**Computed volume per atom, band gap and refractive index at 589 nm across crystals of four elements**

Calculations with r2SCAN+D3(BJ) in VASP 6.6.1 provided the volume per atom, band gap and refractive index at 589 nm of 8 crystals of four elements, which are summarized in the table below. Unlike the other columns, the mean atomic mass is taken from the formula and not from the calculations.

<table>
<tr><th>crystal</th><th>structure</th><th>volume per atom (Å³)</th><th>mean atomic mass (u)</th><th>band gap (eV)</th><th>refractive index at 589 nm</th></tr>
<tr><td>ZnCdC2N4</td><td>R-3m</td><td>11.80</td><td>32</td><td>2.677</td><td>2.209</td></tr>
<tr><td>Mg4ZnHgAs4</td><td>P3m1</td><td>20.38</td><td>66</td><td>0.421</td><td>4.331</td></tr>
<tr><td>TiSn3Se7S</td><td>Pm</td><td>24.92</td><td>82</td><td>0.000</td><td>3.225</td></tr>
<tr><td>SiSbTe2S</td><td>P1</td><td>29.64</td><td>87</td><td>0.871</td><td>4.398</td></tr>
<tr><td>Sc3SbTe4Se2</td><td>Pm</td><td>28.46</td><td>92</td><td>0.817</td><td>4.366</td></tr>
<tr><td>Ga3SbTe4Se2</td><td>Pm</td><td>28.22</td><td>100</td><td>0.548</td><td>4.147</td></tr>
<tr><td>SbAs3Te4Se2</td><td>Pm</td><td>27.58</td><td>101</td><td>0.302</td><td>5.842</td></tr>
<tr><td>Bi3SbTe4Se2</td><td>Pm</td><td>32.49</td><td>142</td><td>0.444</td><td>6.105</td></tr>
</table>

When the crystals are compared pairwise, the one with the higher mean atomic mass mostly has the higher refractive index at 589 nm too. An exception is found in Ga3SbTe4Se2 and SiSbTe2S. The mean atomic mass is 100 u for Ga3SbTe4Se2 and 87 u for SiSbTe2S, so Ga3SbTe4Se2 has the higher mean atomic mass, while its refractive index at 589 nm, 4.147, is lower than that of SiSbTe2S, 4.398.